Bismuth-doped crystals that contain sulfur, computed substitution energy and change in volume per atom

For 15 bismuth-doped crystals that contain sulfur, substitution energy and change in volume per atom were calculated with PBE, using VASP 6.6.1. The results are tabulated below.

```
crystal	crystal structure	defect	substitution energy (eV)	change in volume (%)
Cd4Hg2Se5S	P3m1	Bi-doped, cell of 36 atoms	2.4	1.6
La2SnS5	Pbam	Bi-doped, cell of 32 atoms	0.7	1.0
Cd5Te4S	R3m	Bi-doped, cell of 30 atoms	1.8	0.5
HfSn3S8	R-3m	Bi-doped, cell of 24 atoms	0.9	2.2
Cd3SeS2	C2	Bi-doped, cell of 24 atoms	2.2	2.9
Sn2Pb3SeS4	Cm	Bi-doped, cell of 30 atoms	0.7	0.2
ZnS	wurtzite	Bi-doped, cell of 36 atoms	3.7	2.8
Lu2CdS4	spinel	Bi-doped, cell of 28 atoms	2.0	2.1
Mg2TeS	Cm	Bi-doped, +2.4% biaxial strain in the (11-20) plane, cell of 32 atoms	2.4	-1.0
SnPb2S3	P-3m1	Bi-doped, cell of 24 atoms	0.9	0.1
S	P3_121	Bi-doped, cell of 27 atoms	0.4	3.3
Ag3AsS4	P-43m	Bi-doped, cell of 32 atoms	0.1	2.6
Au2S	Pn-3m	Bi-doped, cell of 24 atoms	2.6	5.9
Re3MoTe4S4	R3m	Bi-doped, cell of 24 atoms	0.7	1.1
TiSnS4	Imma	Bi-doped, cell of 36 atoms	0.5	2.0
```

- Change in volume per atom ranges from -1.0 % for Bi-doped Mg2TeS to 5.9 % for Bi-doped Au2S.
- The table gives no clear connection between substitution energy and change in volume per atom.
- For the 3 crystals that contain tellurium, the mean change in volume per atom comes to 0.2 %. The other crystals give 2.2 %.

Defects are neutral, and the pure elements serve as the source and sink for exchanged atoms.